Films with (100) faces: work function and density of states near the Fermi level

The following table reports calculated work function and density of states near the Fermi level for 16 films with (100) faces. The calculations were made with PBE, and GPAW was used throughout. Structural relaxation preceded these calculations and was carried out with PBEsol.

```
crystal	crystal structure	film	work function (eV)	DOS within 0.2 eV of the Fermi level (states/eV per atom)
MnGaFeBi(100)	Pmn2_1	4.1 Å	4.19	0.950
TiTaCo2Si2(100)	Pmn2_1	3.6 Å	4.43	0.958
OsB2(100)	Pmmn	8.6 Å	5.08	0.249
Al2NiPt(100)	P2_1	9.5 Å	4.50	0.383
TiPtSi2(100)	Pmn2_1	4.0 Å	4.62	0.602
IrO2(100)	rutile	6.7 Å	6.23	0.788
AuSn2Sb2(100)	Aea2	13.1 Å	4.06	0.359
RhTe2(100)	Pnnm	8.1 Å	4.51	0.656
NiSi(100)	Pnma	7.7 Å	4.84	0.568
MgGaN(100)	P4/nmm	6.3 Å	3.61	0.175
TiMoSi2(100)	Pmn2_1	3.9 Å	4.47	0.853
Mn3CuAs2(100)	–	7 Å, Cu at the surface	4.34	0.669
Y3Au2(100)	–	8 Å, Au at the surface	3.45	1.169
Pt2Si(100)	I4/mmm	11.8 Å	5.18	0.376
AlCu(100)	C2/m	15.7 Å	3.88	0.237
CuAg2Sn(100)	Pmn2_1	4.6 Å	4.43	0.497
```

The values of density of states near the Fermi level lie between 0.175 states/eV per atom, found for MgGaN(100), and 1.169 states/eV per atom, found for Y3Au2(100). No clear relation between the density of states near the Fermi level and the work function can be discerned in this table. A mean density of states near the Fermi level of 0.804 states/eV per atom is found for the 3 crystals that contain titanium, and one of 0.544 states/eV per atom for all other crystals in the table.